The table lists maximum gap near the Fermi level, distance to the site's neighbours and change in volume per atom for 8 point defects in crystals that contain cadmium. All values are calculated with PBEsol in SIESTA 5.4.2.

```
crystal      crystal structure                      defect  max. gap near the Fermi level (eV)  mean distance to neighbours (Å)  change in volume (%)
CdS                zinc blende   N-doped, cell of 32 atoms                                 1.0                           2.1631                 -2.92
Cd3HgS4                   Amm2  Ag-doped, cell of 32 atoms                                 0.7                           2.4749                 -0.75
Zn5CdTe6                    Cm                      20% Li                                 1.4                           2.6620                 -0.16
Cd2SeS                    P3m1                      25% Cl                                 0.7                           2.7235                  3.58
CdHg6Te5Se2                R3m                      20% Sb                                 0.3                           2.7862                 -0.67
ZnCd2Te3                  P3m1  Hg-doped, cell of 24 atoms                                 0.6                           2.8057                  0.16
ZnCdTe2                    R3m                       25% I                                 0.4                           2.9068                  7.51
Cd2TeSe                 Pmn2_1                     12.5% I                                 0.5                           3.0186                  1.56
```

Of all entries, Cd2TeSe with 12.5% I has the largest distance to the site's neighbours and N-doped CdS the smallest distance to the site's neighbours, with 3.0186 Å and 2.1631 Å. Crystals with a larger change in volume per atom mostly have a larger distance to the site's neighbours. For Cd2SeS with 25% Cl the change in volume per atom is larger than for Hg-doped ZnCd2Te3 (3.58 %, 0.16 %), but the distance to the site's neighbours is smaller (2.7235 Å, 2.8057 Å).